For 7 point defects in crystals that contain oxygen, the table gives the gap between filled and empty levels, defect formation energy and outward shift of the neighbours as calculated in the unnamed plane-wave code at the PBE level.

```
crystal,crystal structure,defect,gap between filled and empty levels (eV),defect formation energy (eV),mean outward shift of neighbours (Å)
Si2GeO6,C2,"Ge vacancy, cell of 35 atoms",0.3,12.35,0.00
Ba2LaTaO6,R-3,"O vacancy, cell of 29 atoms",0.3,6.28,0.03
Mg2Al3InO8,Cm,"O vacancy (site 7 of 8), cell of 55 atoms",1.9,6.14,-0.03
MgGeO3,C2/m,"Ge-on-Mg antisite, cell of 30 atoms",1.2,4.84,0.13
Ga3InCd2O8,R-3m,"Cd-on-Ga antisite, cell of 28 atoms",0.0,3.68,0.17
MgCo2O4,spinel,"Co vacancy, cell of 27 atoms",0.1,2.99,0.21
Mg2ZnCdO4,Cm,"Mg-on-Cd antisite, cell of 32 atoms",1.3,-3.38,-0.18
```

The defect formation energy is highest for the Ge vacancy in Si2GeO6, at 12.35 eV, and lowest for the Mg-on-Cd antisite in Mg2ZnCdO4, at -3.38 eV. No clear trend links the outward shift of the neighbours to the defect formation energy across these crystals. All defects here are neutral, and their energies are for atoms exchanged with the pure elements.